## Data for crystals that contain hydrogen: minimum direct gaps

I used VASP with G0W0@PBE to calculate the minimum direct gaps of 16 crystals that contain hydrogen. The table collects the results. I had relaxed the crystal structures with r2SCAN before these calculations. No calculation was needed for the mean atomic mass, since the formula fixes it. These results say nothing about whether each crystal can be made. Some of the crystals have so far been described only on paper.

```
crystal    structure  mean atomic mass (u)  minimum direct gap (eV)
SrGaSiH         P3m1                 46.61                    1.657
MgInBiH6        P3m1                 39.35                    1.865
Ca2AsH3O6      P-62m                 21.17                    3.052
CsH        rock salt                 66.96                    4.333
KMgBiH6         P3m1                 30.94                    4.580
CsMgBiH6        P3m1                 41.36                    4.975
ZrTeH2O6         R-3                 31.68                    5.089
GaHO2         Pmn2_1                 25.68                    5.403
KPTeH2O3          Cm                 30.96                    5.447
GaHO2           Pnnm                 25.68                    5.520
MgH2            Pbcn                  8.77                    5.767
Ba2H3NO6       P-62m                 32.31                    6.062
MgH2          rutile                  8.77                    6.748
Ca2H3NO6       P-62m                 16.10                    6.863
Sr2H3NO6       P-62m                 24.02                    6.915
KPH2SO3           Cm                 19.02                    7.449
```

No crystal here has a minimum direct gap above that of KPH2SO3 (7.449 eV) or below that of SrGaSiH (1.657 eV). I find that a larger minimum direct gap usually goes with a lower mean atomic mass here. The tendency does not hold for Ba2H3NO6 and Ca2AsH3O6. The minimum direct gap of Ba2H3NO6 is larger (6.062 eV against 3.052 eV), but its mean atomic mass (32.31 u) is higher than that of Ca2AsH3O6 (21.17 u). In the series Ca2H3NO6 6.863 eV, Sr2H3NO6 6.915 eV, Ba2H3NO6 6.062 eV, only one element changes, but the minimum direct gap neither rises nor falls all the way. Averaged over the 3 crystals that contain nitrogen, the minimum direct gap is 6.613 eV. For the rest it is 4.760 eV.